Volume per atom and minimum direct gap of crystals of two elements

This table holds the volume per atom and minimum direct gap of 12 crystals of two elements. The numbers come from PBE calculations run in CP2K.

| crystal | structure | volume per atom (Å³) | minimum direct gap (eV) |
|---|---|---|---|
| MnTe | NiAs type | 24.233 | 0.696 |
| In2O3 | P-42_1c | 16.212 | 0.744 |
| Si5Ge | C2/m | 20.904 | 0.771 |
| PbTe | zinc blende | 49.591 | 1.009 |
| Zr3N4 | I-43d | 16.134 | 1.663 |
| Rb2Te | antifluorite | 53.374 | 2.053 |
| GeC | P6_3mc | 12.300 | 3.299 |
| ZrO2 | Pbcn | 12.964 | 3.653 |
| SrH2 | Pnma | 15.141 | 4.040 |
| HfO2 | Pbcn | 12.234 | 4.788 |
| SiO2 | P4_32_12 | 15.109 | 5.500 |
| LiF | wurtzite | 10.573 | 7.388 |

The minimum direct gap is largest for LiF (7.388 eV) and smallest for MnTe (0.696 eV). Crystals with a larger volume per atom tend to have a smaller minimum direct gap. Not all crystals follow it. Rb2Te has a larger volume per atom than In2O3, 53.374 Å³ versus 16.212 Å³. Its minimum direct gap, however, is larger: 2.053 eV versus 0.744 eV. Compare SrH2 with GeC as well. The volume per atom is 15.141 Å³ for SrH2 and 12.300 Å³ for GeC. So SrH2 has the larger volume per atom. But the minimum direct gap of SrH2 (4.040 eV) is larger than that of GeC (3.299 eV). This is a further exception. Split the table into two groups. The 3 crystals that contain tellurium have a mean minimum direct gap of 1.253 eV. The rest have a mean of 3.538 eV.